### Crystals that contain sulfur: elastic constant C12 and elastic constant C13

PET-OMAD-S calculations in UPET 0.3.1 give the elastic constant C12 and elastic constant C13 of the 14 crystals that contain sulfur listed here.

| crystal | structure | C12 (GPa) | C13 (GPa) |
|---|---|---|---|
| Sc2CuAgS4 | I-42m | 70.9 | 63.3 |
| ScCuS2 | P3m1 | 60.4 | 60.1 |
| AlCdSbS4 | I-4 | 33.1 | 21.3 |
| BeSO4 | I-4 | −22.7 | 24.4 |
| ZrSF2 | P4/mmm | 10.6 | 14.1 |
| Mg2Zn3CdSe5S | P3m1 | 42.5 | 36.2 |
| Tl2TeS4 | I4/m | −8.1 | −6.4 |
| Zn5CdS6 | P3m1 | 53.8 | 43.5 |
| Pb3TeSeS | P3m1 | 25.9 | 40.1 |
| MgCdSeS | R3m | 44.0 | 47.5 |
| Cd4HgS5 | I-4m2 | 38.6 | 54.0 |
| SiS2 | I-42d | −5.2 | 26.6 |
| GaCuS2 | P3m1 | 69.7 | 45.1 |
| ZnIn2S4 | I-4 | 31.5 | 27.1 |

Of all entries, Sc2CuAgS4 has the highest elastic constant C13 (63.3 GPa) and Tl2TeS4 the lowest (−6.4 GPa). The elastic constant C12 mostly rises with the elastic constant C13: a higher elastic constant C13 tends to mean a higher elastic constant C12. Against this tendency, Cd4HgS5 has a higher elastic constant C13 than Zn5CdS6 (54.0 GPa against 43.5 GPa) and yet a lower elastic constant C12 (38.6 GPa against 53.8 GPa). For the 3 crystals that contain copper, the mean elastic constant C13 is 56.2 GPa. For the rest it is 29.9 GPa.